### Density of states near the Fermi level and mean nearest-neighbour distance of crystals that contain strontium

Below are 10 crystals that contain strontium with their density of states near the Fermi level and mean nearest-neighbour distance. All values were calculated in VASP at the PBEsol level.

| crystal | structure | DOS within 0.2 eV of the Fermi level (states/eV per atom) | mean nearest-neighbour distance (Å) |
|---|---|---|---|
| SrSc2PbO6 | P4/mmm | 0.972 | 2.2083 |
| SrVSi2Sn2 | Amm2 | 0.644 | 2.7266 |
| SrMgCuAs2 | P3m1 | 0.460 | 2.6604 |
| SrZrPI | R3m | 0.451 | 2.7977 |
| Sr2TiRuO6 | P4/mmm | 0.349 | 2.0982 |
| Sr2NbSnO6 | P4/m | 0.337 | 2.1319 |
| SrCu2P2 | I4/mmm | 0.304 | 2.5299 |
| SrNbO3 | Imma | 0.259 | 2.1367 |
| BaSrTi2S6 | P-6m2 | 0.240 | 2.5837 |
| SrCdPb2S6 | I-42m | 0.205 | 2.5580 |

The largest mean nearest-neighbour distance in the table is that of SrZrPI (2.7977 Å), the smallest that of Sr2TiRuO6 (2.0982 Å). No clear trend links the density of states near the Fermi level to the mean nearest-neighbour distance here.